Density of states near the Fermi level and net spin moment per atom of crystals of space group P4/mmm

This table summarises the density of states near the Fermi level and net spin moment per atom of 12 crystals of space group P4/mmm. The values are not measured but were calculated with r2SCAN in GPAW. Relaxation of the crystal structures was carried out in advance with PBE.

<table>
<tr><th>crystal</th><th>DOS within 0.2 eV of the Fermi level (states/eV per atom)</th><th>net moment per atom (μB)</th></tr>
<tr><td>Mn4FeNi5</td><td>0.51</td><td>2.223</td></tr>
<tr><td>Mn4Ni5Pt</td><td>0.70</td><td>1.942</td></tr>
<tr><td>Fe2PdPt</td><td>0.61</td><td>1.759</td></tr>
<tr><td>Mn3Zn2Al</td><td>0.54</td><td>1.554</td></tr>
<tr><td>MnAl</td><td>0.48</td><td>1.286</td></tr>
<tr><td>MnCdTe2</td><td>0.21</td><td>1.222</td></tr>
<tr><td>MnCd2Cu</td><td>0.38</td><td>1.001</td></tr>
<tr><td>NiPt</td><td>1.05</td><td>0.652</td></tr>
<tr><td>KLaRu2Se6</td><td>0.55</td><td>0.366</td></tr>
<tr><td>TiW</td><td>0.86</td><td>0.355</td></tr>
<tr><td>ScTi2AlO6</td><td>0.46</td><td>0.200</td></tr>
<tr><td>Al2CoIr</td><td>0.21</td><td>0.091</td></tr>
</table>

At the extremes of the table are Mn4FeNi5, whose net spin moment per atom of 2.223 μB is the largest net spin moment per atom listed, and Al2CoIr, whose net spin moment per atom of 0.091 μB is the smallest net spin moment per atom. Within this set of crystals, the net spin moment per atom does not appear to depend on the density of states near the Fermi level in any systematic way. Of the crystals in the table, 6 contain manganese. Their mean net spin moment per atom is 1.538 μB, while that of the remaining crystals is 0.571 μB.